### Effective electron mass, effective hole mass and minimum direct gap for crystals that contain phosphorus

Calculated values of effective electron mass, effective hole mass and minimum direct gap for 13 crystals that contain phosphorus follow. Method: rSCAN. Program: VASP. Geometries come from a prior relaxation with r2SCAN. Mean atomic masses follow from the formulas, not from the calculations.

| crystal | electron mass (mₑ) | hole mass (mₑ) | minimum direct gap (eV) | mean atomic mass (u) |
|---|---|---|---|---|
| In8As5P3 (Pm) | 0.03 | 0.07 | 0.3 | 86.6 |
| In2AsP (I-42d) | 0.04 | 0.10 | 0.5 | 83.9 |
| Ga3SbAsP (Imm2) | 0.06 | 0.12 | 0.6 | 72.8 |
| Ga2In2AsP3 (R3m) | 0.08 | 0.18 | 0.6 | 67.1 |
| Ga5As3P2 (Imm2) | 0.08 | 0.19 | 1.4 | 63.5 |
| Al5GaP4N2 (Cm) | 0.22 | 0.63 | 0.7 | 29.7 |
| SrCaPCl (P4/mmm) | 0.25 | 0.23 | 0.4 | 48.5 |
| Al2Ga2SbP3 (Pm) | 0.29 | 0.31 | 0.9 | 51.0 |
| Ga2BAs2P (Imm2) | 0.30 | 0.19 | 0.9 | 55.2 |
| SiGeP2O (P2_1) | 0.43 | 0.77 | 1.8 | 35.7 |
| GaPO4 (Pnma) | 0.43 | 1.86 | 4.7 | 27.4 |
| AlPO4 (Pnma) | 0.47 | 1.82 | 6.6 | 20.3 |
| Li6AsPO8 (P23) | 0.67 | 1.95 | 5.3 | 17.2 |

Where the effective electron mass is larger, the effective hole mass is mostly larger as well. Ga2BAs2P and Al5GaP4N2 run against the tendency. Ga2BAs2P has the larger effective electron mass, 0.30 mₑ against 0.22 mₑ, yet the smaller effective hole mass, 0.19 mₑ against 0.63 mₑ. The effective electron mass averages 0.50 mₑ among the 4 crystals that contain oxygen and 0.15 mₑ among the others.